This table covers 7 films with (11-20) faces. Their surface energy and mean nearest-neighbour distance come from SevenNet-0 calculations run in SevenNet.

| crystal | crystal structure | film | surface energy (J/m²) | mean nearest-neighbour distance (Å) |
|---|---|---|---|---|
| B2SbP(11-20) | P3m1 | 3.5 Å | 0.67 | 1.964 |
| CoPt(11-20) | R-3m | 5.3 Å | 2.28 | 2.510 |
| CdSiSbN(11-20) | P3m1 | 5.9 Å | 0.32 | 2.020 |
| MgSiN2(11-20) | R3m | 9.3 Å | 0.92 | 1.779 |
| Au2PtIr(11-20) | P-6m2 | 4.1 Å | 1.55 | 2.597 |
| MgPbSeS(11-20) | P-6m2 | 3.9 Å | 0.12 | 2.629 |
| RbLaO2(11-20) | R-3m | 3.8 Å | 0.50 | 2.327 |

Of all entries, MgPbSeS(11-20) reaches the largest mean nearest-neighbour distance (2.629 Å) and MgSiN2(11-20) the smallest (1.779 Å). Sorting by the surface energy leaves the mean nearest-neighbour distance without a clear pattern.